We calculated the substitution energy and maximum gap near the Fermi level of 14 point defects in crystals that contain zinc with PBE in VASP, and the results are listed below.

\begin{tabular}{lrrrr}
\hline
crystal & crystal structure & defect & substitution energy (eV) & max. gap near the Fermi level (eV) \\
\hline
ZnCd3SeS3 & Pmm2 & N-doped, cell of 32 atoms & 3.6 & 0.90 \\
ZnSiN2 & P3m1 & Bi-doped, +1.2\% biaxial strain in the (0001) plane, cell of 36 atoms & 4.1 & 1.09 \\
Zn3CdSe4 & P-43m & Cu-doped, cell of 32 atoms & 1.3 & 0.81 \\
ZnS & zinc blende & Cl-doped, cell of 32 atoms & 1.5 & 1.88 \\
ScZnInO4 & Imma & Ga-doped, cell of 28 atoms & 4.2 & 2.06 \\
InGaZnO4 & R3m & Ti-doped, cell of 28 atoms & -2.4 & 1.33 \\
ZnCr2O4 & I4\_1/amd & N-doped, cell of 28 atoms & 3.3 & 0.96 \\
MgZnO2 & P-4m2 & Sn-doped, cell of 32 atoms & 1.6 & 1.35 \\
Mg2Zn2TeS3 & Amm2 & Al-doped, cell of 32 atoms & 0.8 & 1.00 \\
MgZn2O3 & Cmc2\_1 & Al-doped, cell of 24 atoms & -2.4 & 1.52 \\
KZnF3 & cubic perovskite & Cu-doped, cell of 40 atoms & 2.6 & 2.39 \\
Mg3ZnO4 & Cmmm & Ga-doped, cell of 32 atoms & 1.4 & 2.61 \\
MgZnCd2S2O2 & Amm2 & Cl-doped, cell of 32 atoms & 0.2 & 1.11 \\
Zn2CdO3 & P3m1 & Li-doped, cell of 36 atoms & 0.6 & 0.24 \\
\hline
\end{tabular}

No crystal here goes above the maximum gap near the Fermi level of Ga-doped Mg3ZnO4, which is 2.61 eV, or below that of Li-doped Zn2CdO3, which is 0.24 eV. In this table, the maximum gap near the Fermi level and the substitution energy show no clear relation to each other.

Compare Ti-doped InGaZnO4 with Sn-doped MgZnO2: the maximum gap near the Fermi level is almost equal, 1.33 eV against 1.35 eV, while the substitution energy is −2.4 eV against 1.6 eV. If we split the table, the 4 crystals that contain cadmium come to a mean maximum gap near the Fermi level of 0.77 eV, against 1.62 eV for all others. The defect energies are for neutral defects, with atoms exchanged with the pure elements.